The table lists the mean nearest-neighbour distance, band gap and ionisation energy of 11 films with (11-20) faces, calculated with r2SCAN in VASP.

| crystal | crystal structure | film | mean nearest-neighbour distance (Å) | band gap (eV) | ionisation energy (eV) |
|---|---|---|---|---|---|
| BaCd2P2(11-20) | P-3m1 | 4.5 Å | 2.680 | 1.4 | 4.1 |
| RbYS2(11-20) | R-3m | 4.1 Å | 2.789 | 3.5 | 5.4 |
| Ga2SbAs(11-20) | P3m1 | 4.2 Å | 2.448 | 1.8 | 5.5 |
| InAs(11-20) | wurtzite | 10.7 Å | 2.626 | 1.1 | 5.2 |
| Al3InBAs5(11-20) | R3m | 7.9 Å | 2.340 | 1.2 | 5.3 |
| AlSb(11-20) | wurtzite | 10.9 Å | 2.654 | 1.4 | 5.2 |
| BaS(11-20) | NiAs type | 10.9 Å | 3.093 | 2.2 | 4.1 |
| MgScGaO4(11-20) | R3m | 4.9 Å | 1.934 | 3.6 | 5.8 |
| ScInO3(11-20) | R3m | 6.8 Å | 2.021 | 2.9 | 6.3 |
| ZnS(11-20) | R3m | 7.6 Å | 2.270 | 3.2 | 6.4 |
| Zn2TeSe(11-20) | P3m1 | 8.4 Å | 2.454 | 2.4 | 5.8 |

MgScGaO4(11-20) has the largest band gap (3.6 eV), while InAs(11-20) has the smallest band gap (1.1 eV). On the whole, the ionisation energy rises with the band gap.

For BaS(11-20) and Al3InBAs5(11-20) the order is different: BaS(11-20) has the larger band gap (2.2 eV versus 1.2 eV), while its ionisation energy (4.1 eV) is lower than that of Al3InBAs5(11-20) (5.3 eV). Splitting the table, the 3 crystals that contain arsenic give a mean band gap of 1.4 eV, and the rest give 2.6 eV.